Calculated here with PBEsol in Quantum ESPRESSO: maximum atomic spin moment, change in volume per atom, density of states near the Fermi level and distance to the site's neighbours of 6 point defects in crystals that contain rhodium, one row per crystal.

| crystal | crystal structure | defect | max. spin moment of an atom (μB) | change in volume (%) | DOS within 0.4 eV of the Fermi level (states/eV per atom) | mean distance to neighbours (Å) |
|---|---|---|---|---|---|---|
| Al4CuRh | I422 | Mn-doped, cell of 24 atoms | 1.77 | 0.545 | 0.438 | 2.52 |
| CoRh | WC type | 12.5% Ni, +2% biaxial strain in the (0001) plane | 2.03 | -0.047 | 1.169 | 2.62 |
| RhIrO4 | Cmmm | V-doped, cell of 24 atoms | 0.48 | -0.644 | 0.477 | 1.91 |
| Rh | fcc | 6.25% Fe | 2.78 | -0.794 | 1.294 | 2.66 |
| MnRhAs | P-62m | 11.1% Cu | 3.25 | -0.339 | 0.534 | 2.43 |
| PtRhRu2 | P3m1 | 25% Co | 1.74 | -2.038 | 1.229 | 2.63 |

Looking down the change in volume per atom column, the values run from -2.038 % for PtRhRu2 with 25% Co to 0.545 % for Mn-doped Al4CuRh. There is a general tendency for a larger change in volume per atom to come with a lower density of states near the Fermi level. An exception is CoRh with 12.5% Ni against V-doped RhIrO4. Its change in volume per atom is larger (-0.047 % against -0.644 %), yet its density of states near the Fermi level is higher (1.169 states/eV per atom against 0.477 states/eV per atom).